## Band gaps of crystals that contain oxygen

Here we look at 12 crystals that contain oxygen. Their band gaps were calculated with r2SCAN in VASP and are given in the table. All structures used here had first been relaxed with PBEsol. The column with the mean atomic mass needs no calculation, since the formula fixes it. Whether all of these crystals can be made is not something these calculations can answer, and some of them have so far only been described on paper.

```json
[
  {"crystal": "CuPbO2", "structure": "P4/mmm", "band gap (eV)": 0.000, "mean atomic mass (u)": 76},
  {"crystal": "TiBiO3", "structure": "P4mm", "band gap (eV)": 0.000, "mean atomic mass (u)": 61},
  {"crystal": "CaSn2PbO6", "structure": "P4/mmm", "band gap (eV)": 2.379, "mean atomic mass (u)": 58},
  {"crystal": "SrCdO2", "structure": "P4/mmm", "band gap (eV)": 0.583, "mean atomic mass (u)": 58},
  {"crystal": "Ti4In2CO", "structure": "P-3m1", "band gap (eV)": 0.000, "mean atomic mass (u)": 56},
  {"crystal": "Sr2HfTiO6", "structure": "C2/m", "band gap (eV)": 3.164, "mean atomic mass (u)": 50},
  {"crystal": "Sr2ZnMoO6", "structure": "Fm-3m", "band gap (eV)": 2.360, "mean atomic mass (u)": 43},
  {"crystal": "Li2La2Ti3O10", "structure": "I4/mmm", "band gap (eV)": 2.564, "mean atomic mass (u)": 35},
  {"crystal": "CdAl2O4", "structure": "spinel", "band gap (eV)": 3.406, "mean atomic mass (u)": 33},
  {"crystal": "KScO2", "structure": "R-3m", "band gap (eV)": 4.188, "mean atomic mass (u)": 29},
  {"crystal": "TiSi3O8", "structure": "Cmmm", "band gap (eV)": 2.264, "mean atomic mass (u)": 22},
  {"crystal": "SiO2", "structure": "P6_422", "band gap (eV)": 6.124, "mean atomic mass (u)": 20}
]
```

On the whole, the mean atomic mass goes down as the band gap goes up: where the band gap is larger, the mean atomic mass tends to be lower. Not every pair fits. Sr2HfTiO6 has a band gap of 3.164 eV and TiSi3O8 one of 2.264 eV, so the band gap of Sr2HfTiO6 is larger, but the mean atomic mass of Sr2HfTiO6 is higher: 50 u, compared with 22 u for TiSi3O8.